The table lists the volume per atom, density and minimum direct gap of 10 crystals that contain oxygen, calculated at the rVV10 level with VASP.

```
crystal    structure  volume per atom (Å³)  density (g/cm³)  minimum direct gap (eV)
PtSO            P3m1                14.815             9.08                      1.1
ZrHfO4            Pc                11.586             7.97                      4.2
SnPbO2          P4mm                19.592             7.58                      1.8
MgHfO3        I4/mcm                12.539             6.64                      1.9
MoGePbO6        P312                13.862             6.28                      0.6
CdSnO2          P4mm                17.969             6.08                      1.2
MgZn3O4         R-3m                10.157             5.81                      1.3
ScGaIn2O6      P-6m2                12.768             5.73                      1.6
ScZnGaO4         R3m                11.804             4.90                      2.1
MgGe2SnO4       P4mm                16.079             4.55                      1.9
```

Among the crystals considered, PtSO has the highest density (9.08 g/cm³), while MgGe2SnO4 has the lowest (4.55 g/cm³). The minimum direct gap and the density do not appear to be correlated in any systematic way for these crystals.